## Results for crystals that contain oxygen: volume per atom, density of states near the Fermi level and density

We calculated volume per atom, density of states near the Fermi level and density for 8 crystals that contain oxygen with revPBE+D3(BJ). CP2K was used for all runs. The results are listed below.

```
crystal    structure  volume per atom (Å³)  DOS within 0.2 eV of the Fermi level (states/eV per atom)  density (g/cm³)
In2O           Pn-3m                 21.99                                                      0.525            6.182
La2MgBiO6        R-3                 14.43                                                      0.445            6.986
CuSnO2          P4mm                 14.76                                                      0.421            6.026
InPbO2        P4/mmm                 16.51                                                      0.301            8.902
Hg2SnPbO5       P3m1                 15.88                                                      0.199            9.380
Hg2GeSnO5       P3m1                 14.42                                                      0.175            8.607
AlAgSeO         Pmm2                 23.25                                                      0.122            4.103
SnO           P4/nmm                 17.55                                                      0.041            6.371
```

The highest density of states near the Fermi level is found for In2O, with 0.525 states/eV per atom. The lowest is found for SnO, with 0.041 states/eV per atom. The density of states near the Fermi level does not follow the volume per atom in any clear way in these data. La2MgBiO6 and Hg2GeSnO5 have nearly the same volume per atom, 14.43 Å³ and 14.42 Å³. Their densities of states near the Fermi level differ clearly: 0.445 states/eV per atom against 0.175 states/eV per atom.